Calculated formation energy and density of states near the Fermi level of crystals of space group P-6m2

Each row of the table is one of 14 crystals of space group P-6m2. The columns give the formation energy and density of states near the Fermi level. These are results of PBEsol calculations in VASP.

| crystal | formation energy (eV/atom) | DOS within 0.2 eV of the Fermi level (states/eV per atom) |
|---|---|---|
| Fe3N | -0.100 | 1.22 |
| Fe4HgPb | 0.494 | 0.99 |
| Co3Si2 | -0.416 | 0.90 |
| NbCu6Mo | 0.250 | 0.89 |
| La2CuP2Se | -0.808 | 0.82 |
| Ru2WN3 | 0.225 | 0.72 |
| Pt4GePb | -0.014 | 0.59 |
| TaMoC2 | -0.241 | 0.51 |
| V2SiP2S2 | -0.367 | 0.46 |
| MgCuO2 | -1.647 | 0.45 |
| Y2TlAs3 | -0.770 | 0.33 |
| BaNa4CS | 0.149 | 0.33 |
| TaWMo2C4 | -0.070 | 0.29 |
| AlCu4Si | -0.064 | 0.28 |

Fe4HgPb has the highest formation energy, with 0.494 eV/atom. MgCuO2 has the lowest, with -1.647 eV/atom. For these crystals, knowing the density of states near the Fermi level does not help to guess the formation energy.